### Layer spacing, band gap, mean nearest-neighbour distance and energy above the bulk calculated for sheets that contain sulfur

Here the layer spacing, band gap, mean nearest-neighbour distance and energy above the bulk of 8 sheets that contain sulfur are shown. Each value was calculated in the unnamed plane-wave code, with LDA as the method.

\begin{tabular}{lrrrrr}
\hline
crystal & form & layer spacing (Å) & band gap (eV) & mean nearest-neighbour distance (Å) & energy above the bulk (J/m²) \\
\hline
SnS2 & 3 layers & 5.689 & 1.318 & 2.557 & 0.2 \\
HfS2 & 2 layers & 5.676 & 0.882 & 2.510 & 0.2 \\
GaInSeS & 3 layers & 7.859 & 0.751 & 2.469 & 0.2 \\
SnSeS & 4 layers & 5.786 & 0.481 & 2.614 & 0.2 \\
Sb4Te4SeS & 2 layers & 9.794 & 0.373 & 2.813 & 0.3 \\
Pt3Se4S2 & 2 layers & 4.789 & 0.258 & 2.430 & 0.4 \\
TaSnS4 & 2 layers & 5.541 & 0.000 & 2.454 & 0.2 \\
ZrSnSe2S2 & 3 layers & 5.767 & 0.000 & 2.589 & 0.2 \\
\hline
\end{tabular}

A larger mean nearest-neighbour distance mostly goes with a larger layer spacing in this table, but not in every case. Not all crystals follow the trend, as SnS2 and GaInSeS show. The mean nearest-neighbour distance is larger for SnS2 (2.557 Å versus 2.469 Å), but the layer spacing of SnS2, 5.689 Å, is smaller than that of GaInSeS, 7.859 Å. GaInSeS and TaSnS4 have nearly the same mean nearest-neighbour distance, 2.469 Å and 2.454 Å, but clearly different values of layer spacing: 7.859 Å for GaInSeS and 5.541 Å for TaSnS4. The smallest mean nearest-neighbour distance in this set, 2.430 Å, belongs to Pt3Se4S2, and the largest mean nearest-neighbour distance, 2.813 Å, belongs to Sb4Te4SeS.